Calculations with SevenNet-l3i5 in SevenNet 0.13.0 were carried out for 15 crystals of space group P-43m that contain phosphorus. The table gives the resulting density and lattice parameter a. Unlike the other columns, the mean atomic mass is not obtained from the calculations but from the composition.

| crystal | mean atomic mass (u) | density (g/cm³) | a (Å) |
|---|---|---|---|
| In4P3N | 71 | 5.10 | 5.6920 |
| Al4P3N | 27 | 2.52 | 5.2129 |
| In4AsP3 | 78 | 4.78 | 6.0156 |
| B4P3N | 19 | 3.06 | 4.3340 |
| Ga4P3N | 48 | 4.42 | 5.2546 |
| Al3InP4 | 40 | 3.00 | 5.6167 |
| B4PN3 | 15 | 3.42 | 3.8343 |
| AlB3P4 | 23 | 2.94 | 4.6952 |
| Al3BP4 | 27 | 2.52 | 5.2157 |
| Ga4AsP3 | 56 | 4.33 | 5.5546 |
| GaIn3P4 | 67 | 4.48 | 5.8441 |
| In4As3P | 89 | 5.14 | 6.1338 |
| AlIn3P4 | 62 | 4.11 | 5.8514 |
| Ga4Sb3P | 84 | 5.18 | 6.0024 |
| Ga4As3P | 67 | 4.84 | 5.6799 |

On the whole, the lattice parameter a is larger where the mean atomic mass is higher, though the tendency is not strict. In4P3N and AlIn3P4 run against this tendency. In4P3N has the higher mean atomic mass of the two (71 u against 62 u), yet its lattice parameter a is smaller (5.6920 Å against 5.8514 Å). The lattice parameter a ranges from 3.8343 Å for B4PN3 to 6.1338 Å for In4As3P.